This table holds calculated values of the maximum zone-centre phonon frequency without LO shift, minimum optical phonon frequency and volume per atom for 11 crystals of three elements, obtained with PBEsol in GPAW.

```
crystal          structure  max. phonon at Γ, no LO shift (cm⁻¹)  min. optical phonon at Γ (cm⁻¹)  volume per atom (Å³)
ZnCoF4                Cmmm                                 504.6                               67                  11.5
MgCdS2              P4/mmm                                 274.4                               77                  18.7
BaPd2Bi2            P4/mmm                                 167.1                               14                  26.7
NaAuSe            P6_3/mmc                                 152.2                               29                  22.7
LaAgO2                R-3m                                 578.4                               87                  19.0
CsGeI3    cubic perovskite                                  73.2                              -32                  40.5
KBaH3     cubic perovskite                                1214.3                             -487                  19.9
HfMoAs4                 Cm                                 288.6                              115                  17.9
CdCN2                 R-3m                                2028.0                              193                  12.9
SrMgTe2             P4/mmm                                 168.0                              -38                  31.7
BaV2H2               P-3m1                                1631.8                             -227                  15.9
```

The volume per atom ranges from 11.5 Å³ for ZnCoF4 to 40.5 Å³ for CsGeI3. The maximum zone-centre phonon frequency without LO shift and the volume per atom largely run against each other: a higher maximum zone-centre phonon frequency without LO shift usually comes with a smaller volume per atom. An exception is KBaH3: its maximum zone-centre phonon frequency without LO shift of 1214.3 cm⁻¹ is higher than that of HfMoAs4 (288.6 cm⁻¹), while its volume per atom of 19.9 Å³ is larger than that of HfMoAs4 (17.9 Å³). A negative value in this table stands for an imaginary frequency, and it indicates that the structure does not remain stable in this form.